Crystals that contain tungsten, calculated Fermi velocity and mean nearest-neighbour distance

Listed below are 18 crystals that contain tungsten with their Fermi velocity and mean nearest-neighbour distance, as computed with LDA in VASP 6.6.1.

| crystal | structure | mean Fermi velocity (×10⁵ m/s) | mean nearest-neighbour distance (Å) |
|---|---|---|---|
| CrWSiN | Pmm2 | 2.67 | 2.132 |
| Cu2W | P6/mmm | 2.85 | 2.428 |
| WMoSiN | Pmm2 | 3.81 | 2.248 |
| TiWSi2 | R-3m | 4.00 | 2.485 |
| FeW3 | R-3m | 4.33 | 2.654 |
| V3W | Fm-3m | 4.54 | 2.584 |
| WS2 | CdI2 type | 4.59 | 2.406 |
| HfWB2 | Amm2 | 4.96 | 2.105 |
| AlW | Cmme | 5.00 | 2.656 |
| WSiGe | I4mm | 5.01 | 2.613 |
| Ru2WMo | P4/mmm | 5.38 | 2.708 |
| ZrWSi2 | Pmmm | 5.43 | 2.614 |
| WS3 | ReO3 type | 5.63 | 2.308 |
| Nb3W | Fm-3m | 6.17 | 2.783 |
| WMo3 | Immm | 7.12 | 2.704 |
| WMo2 | CdI2 type | 7.74 | 2.704 |
| NbW | Cmmm | 8.21 | 2.754 |
| NbW3 | P4/mmm | 8.29 | 2.739 |

The largest and smallest values of the mean nearest-neighbour distance are those of Nb3W (2.783 Å) and HfWB2 (2.105 Å). In general, the mean nearest-neighbour distance is larger where the Fermi velocity is higher.

WS3 and FeW3 are one exception. WS3 has the higher Fermi velocity of the two, 5.63 ×10⁵ m/s compared with 4.33 ×10⁵ m/s, while its mean nearest-neighbour distance, 2.308 Å, is smaller than that of FeW3, 2.654 Å. Although their Fermi velocity is almost equal, 4.96 ×10⁵ m/s for HfWB2 and 5.01 ×10⁵ m/s for WSiGe, the two differ clearly in mean nearest-neighbour distance: 2.105 Å against 2.613 Å.